For this exercise we take 7 crystals that contain oxygen and tabulate their minimum direct gaps, values that were calculated with revPBE using GPAW. The crystal structures used here had been relaxed beforehand with another method, PBE. Note that the column for the mean atomic mass comes from the formula alone and not from the calculations.

```
crystal    structure  minimum direct gap (eV)  mean atomic mass (u)
ScPb2SbO6     P4/mmm                    2.210                    68
Sr2TaAlO6     P4/mmm                    1.732                    48
ZnIn2O4       spinel                    1.265                    51
Bi2SeO2       I4/mmm                    1.363                   106
HfSiO4          P2_1                    4.900                    45
TiSiO4            C2                    3.896                    23
ZrSiO4            C2                    5.025                    31
```

Of all the crystals in the table, ZrSiO4 has the largest minimum direct gap, 5.025 eV, and ZnIn2O4 the smallest, 1.265 eV. As a rule, though not without exceptions, a larger minimum direct gap goes together with a lower mean atomic mass in this table.

A case that runs against it is ScPb2SbO6, whose minimum direct gap of 2.210 eV exceeds the 1.732 eV of Sr2TaAlO6, while its mean atomic mass of 68 u is higher than the value for Sr2TaAlO6, 48 u. The 3 crystals that contain silicon have a mean minimum direct gap of 4.607 eV, while the others average 1.643 eV.